Below are 12 crystals of three elements with their maximum zone-centre phonon frequency without LO shift and formation energy. All values were calculated with PET-OMat-S in UPET.

```json
[
  {"crystal": "PdPtSn8 (C222)", "max. phonon at Γ, no LO shift (cm⁻¹)": 152, "formation energy (eV/atom)": -0.263},
  {"crystal": "Ni3Au3Sn2 (Pmm2)", "max. phonon at Γ, no LO shift (cm⁻¹)": 198, "formation energy (eV/atom)": -0.008},
  {"crystal": "YFeTe3 (cubic perovskite)", "max. phonon at Γ, no LO shift (cm⁻¹)": 199, "formation energy (eV/atom)": -0.144},
  {"crystal": "Ge5Se4S (R-3m)", "max. phonon at Γ, no LO shift (cm⁻¹)": 222, "formation energy (eV/atom)": -0.201},
  {"crystal": "Ca3Gd2Mg3 (R-3m)", "max. phonon at Γ, no LO shift (cm⁻¹)": 226, "formation energy (eV/atom)": 0.031},
  {"crystal": "Fe3Co3Pt2 (P-4m2)", "max. phonon at Γ, no LO shift (cm⁻¹)": 243, "formation energy (eV/atom)": -0.100},
  {"crystal": "LaBiS3 (P3m1)", "max. phonon at Γ, no LO shift (cm⁻¹)": 246, "formation energy (eV/atom)": -1.195},
  {"crystal": "HfCoSi4 (Amm2)", "max. phonon at Γ, no LO shift (cm⁻¹)": 412, "formation energy (eV/atom)": -0.267},
  {"crystal": "ZrMnSi2 (Pmn2_1)", "max. phonon at Γ, no LO shift (cm⁻¹)": 415, "formation energy (eV/atom)": -0.572},
  {"crystal": "WPb3S6 (Fm-3m)", "max. phonon at Γ, no LO shift (cm⁻¹)": 432, "formation energy (eV/atom)": -0.074},
  {"crystal": "HfSi4C5 (P3m1)", "max. phonon at Γ, no LO shift (cm⁻¹)": 875, "formation energy (eV/atom)": -0.136},
  {"crystal": "ZnSnH6 (Imma)", "max. phonon at Γ, no LO shift (cm⁻¹)": 1581, "formation energy (eV/atom)": 0.306}
]
```

Of all the crystals here, ZnSnH6 has the highest maximum zone-centre phonon frequency without LO shift (1581 cm⁻¹) and PdPtSn8 the lowest (152 cm⁻¹). The maximum zone-centre phonon frequency without LO shift does not follow the formation energy in any clear way in this set.